### Electron affinity, minimum direct gap and effective hole mass of single layers that contain sulfur

The table below lists the electron affinity, minimum direct gap and effective hole mass of 14 single layers that contain sulfur, all calculated with PBE+D3(BJ) in VASP.

| crystal | electron affinity (eV) | minimum direct gap (eV) | hole mass (mₑ) |
|---|---|---|---|
| Al2SeS | 3.9 | 2.70 | 2.427 |
| Mo3Se2S4 | 3.9 | 1.69 | 0.632 |
| ZnGa2S4 | 4.0 | 1.38 | 0.590 |
| MoS2 | 4.1 | 1.79 | 0.577 |
| W2MoSe2S4 | 3.7 | 1.75 | 0.506 |
| W2Se3S | 3.5 | 1.67 | 0.454 |
| WS2 | 3.7 | 1.93 | 0.416 |
| ZrHfS4 | 5.3 | 1.12 | 0.255 |
| ZrHf3S8 | 5.2 | 1.14 | 0.255 |
| Hf2SnSe3S3 | 5.4 | 0.90 | 0.233 |
| Hf4TiS10 | 5.6 | 0.64 | 0.232 |
| ZrHf2TiS8 | 5.6 | 0.63 | 0.227 |
| ZrHf2Ti2S10 | 5.5 | 0.95 | 0.212 |
| Hf4Se5S3 | 5.0 | 0.65 | 0.190 |

The table spans effective hole mass values from 0.190 mₑ for Hf4Se5S3 up to 2.427 mₑ for Al2SeS. A larger effective hole mass mostly comes with a larger minimum direct gap in this table, though not in every case. Counterexample: ZnGa2S4, effective hole mass 0.590 mₑ, minimum direct gap 1.38 eV, against WS2, effective hole mass 0.416 mₑ, minimum direct gap 1.93 eV. The effective hole mass is larger for ZnGa2S4, the minimum direct gap smaller. Likewise, the effective hole mass of Mo3Se2S4 (0.632 mₑ) is larger than that of MoS2 (0.577 mₑ), yet the minimum direct gap of Mo3Se2S4 is smaller, at 1.69 eV against 1.79 eV.